The table collects calculated band gaps for 10 crystals that contain antimony. The method was PBEsol+D3(BJ), and the program GPAW. The calculations use structures that had previously been relaxed with PBEsol. Note the difference in kind: the mean atomic mass comes from the formula, not from the calculations.

| crystal | structure | band gap (eV) | mean atomic mass (u) |
|---|---|---|---|
| B3SbAsP | Imm2 | 0.444 | 43.3 |
| Ga6SbAsP4 | Cm | 0.796 | 61.6 |
| AlGaSbP | Pm | 0.337 | 62.4 |
| LiCuSb | P6_3mc | 0.000 | 64.1 |
| BSb | zinc blende | 0.672 | 66.3 |
| Ga3SbAs2 | P3m1 | 0.000 | 80.1 |
| GaAlSb2 | P3m1 | 0.179 | 85.1 |
| Sb4Te3Se2S | Cm | 0.000 | 106.0 |
| BaAgSb | P6_3/mmc | 0.000 | 122.3 |
| CuAuSb | Pmm2 | 0.000 | 127.4 |

On the whole, the band gap is smaller where the mean atomic mass is higher, though the tendency is not without exceptions. Not every pair fits, however. For GaAlSb2 and LiCuSb the mean atomic mass is 85.1 u and 64.1 u, and the band gap is 0.179 eV and 0.000 eV, so the higher mean atomic mass here goes with the larger band gap. BSb and AlGaSbP also run against the tendency. Although the mean atomic mass of BSb is higher (66.3 u, compared with 62.4 u for AlGaSbP), its band gap is larger, at 0.672 eV as opposed to 0.337 eV. If we separate the 3 crystals that contain phosphorus from the rest, we find a mean band gap of 0.526 eV for them and of 0.122 eV for the others. The mean atomic mass of Ga6SbAsP4 (61.6 u) is close to that of AlGaSbP (62.4 u). Their band gap, however, differs clearly: 0.796 eV against 0.337 eV.

These calculations cannot tell us whether every crystal listed can be made in practice, and several exist only on paper.